The table lists 10 films with (111) faces with their surface energy, mean nearest-neighbour distance and density of states near the Fermi level, all calculated with PBEsol in Quantum ESPRESSO.

```
crystal,crystal structure,film,surface energy (J/m²),mean nearest-neighbour distance (Å),DOS within 0.2 eV of the Fermi level (states/eV per atom)
Al3Cu(111),Cu3Au type,11.2 Å,0.926,2.661,0.379
AlPt3(111),Cu3Au type,6.7 Å,1.976,2.700,0.943
Al(111),fcc,11.6 Å,0.980,2.838,0.427
Au(111),bcc,13.1 Å,1.223,2.736,0.267
TiPt3(111),Cu3Au type,9.0 Å,2.028,2.625,0.493
Al2Pt(111),antifluorite,3.4 Å,1.255,2.481,0.548
Cu(111),fcc,16.5 Å,1.621,2.511,0.313
Rh(111),fcc,19.7 Å,2.438,2.658,1.403
Cr(111),bcc,4.9 Å,3.957,2.238,1.311
Rb2SbBr6(111),Fm-3m,12.3 Å,0.057,2.888,0.322
```

The surface energy and the density of states near the Fermi level tend to go together. A higher surface energy usually comes with a higher density of states near the Fermi level. One case against the tendency: Cu(111) has a surface energy of 1.621 J/m² and Al(111) one of 0.980 J/m², but the density of states near the Fermi level of Cu(111) (0.313 states/eV per atom) is lower than that of Al(111) (0.427 states/eV per atom). No crystal here has a density of states near the Fermi level above that of Rh(111), which is 1.403 states/eV per atom, and none has one below that of Au(111), which is 0.267 states/eV per atom.